Calculated maximum shift of a host atom, outward shift of the neighbours and defect formation energy for a set of point defects in crystals that contain bismuth

For 11 point defects in crystals that contain bismuth, the maximum shift of a host atom, outward shift of the neighbours and defect formation energy were computed with PET-OMat-S+D3(BJ) in UPET 0.3.1. The table shows them.

```
crystal,crystal structure,defect,max. shift of a host atom (Å),mean outward shift of neighbours (Å),defect formation energy (eV)
CuBiSeO,P4/nmm,"Se vacancy, cell of 31 atoms",0.349,-0.3,2.641
Bi3TeSe2,P3m1,"Se vacancy (site 3 of 4), cell of 35 atoms",0.207,-0.2,2.202
Bi3SbTe6,–,"Bi vacancy (site 1 of 3), sheet, cell of 19 atoms",2.033,0.2,2.082
BiSb3Te3Se3,R3m,"Se vacancy (next to 3 Sb), cell of 29 atoms",0.176,-0.1,1.784
Bi4Te3Se3,R3m,"Te vacancy (site 1 of 3), cell of 29 atoms",0.182,-0.1,1.732
Bi4Se3,R-3m,"Bi-on-Se antisite (6-fold site), cell of 28 atoms",0.200,0.1,1.705
GeSnBi4Te4Se4,–,"Se vacancy (site 1 of 4), sheet, cell of 27 atoms",0.418,-0.2,1.625
BiSbS3,P2_1/m,"S-on-Sb antisite, cell of 30 atoms",0.466,0.0,1.337
BiI,C2/m,"I vacancy (site 2 of 2), cell of 23 atoms",0.532,-0.4,1.049
Bi5SbTe8Se,Cm,"Te-on-Bi antisite (site 4 of 5), cell of 30 atoms",0.123,0.0,0.823
Bi4Te2Se,R-3m,"Bi-on-Te antisite, cell of 28 atoms",0.133,-0.1,0.438
```

The outward shift of the neighbours is largest for the Bi vacancy in Bi3SbTe6 (0.2 Å) and smallest for the I vacancy in BiI (−0.4 Å). Sorting by maximum shift of a host atom does not sort the outward shift of the neighbours in any recognizable way. The 4 crystals that contain antimony have a mean outward shift of the neighbours of 0.0 Å. For the others the mean is −0.2 Å. Each defect is neutral, and its energy is taken relative to the pure elements with which atoms are exchanged.